The table lists effective hole mass, band gap and effective electron mass for 12 crystals of space group Amm2, all calculated with PBE in VASP.

| crystal | hole mass (mₑ) | band gap (eV) | electron mass (mₑ) |
|---|---|---|---|
| Sc4ZrHfO10 | 1.603 | 4.5 | 2.3 |
| MgNb2SnO8 | 1.528 | 2.0 | 1.2 |
| K4Ag2SbAs | 1.470 | 1.1 | 0.3 |
| Sr2HfPbO6 | 1.164 | 0.7 | 0.2 |
| SiSn3C4 | 0.276 | 0.9 | 0.3 |
| KTi2BiO6 | 1.605 | 2.5 | 2.6 |
| AlGa3As3P | 0.125 | 0.7 | 0.1 |
| Sc6AlIn3N10 | 0.551 | 0.5 | 0.3 |
| KZr2BiO6 | 1.851 | 3.4 | 1.1 |
| MgZnCd2O4 | 0.391 | 0.6 | 0.2 |
| CsLaZrHfO6 | 1.429 | 3.1 | 0.8 |
| Y4ZrHfO10 | 1.683 | 4.3 | 0.5 |

On the whole, crystals with a larger effective hole mass also have a larger band gap, though not without exception. The trend fails for Sc6AlIn3N10 and AlGa3As3P. Although the effective hole mass of Sc6AlIn3N10 is larger (0.551 mₑ, against 0.125 mₑ), its band gap is smaller, at 0.5 eV against 0.7 eV. The largest band gap in the table is that of Sc4ZrHfO10 (4.5 eV), the smallest that of Sc6AlIn3N10 (0.5 eV).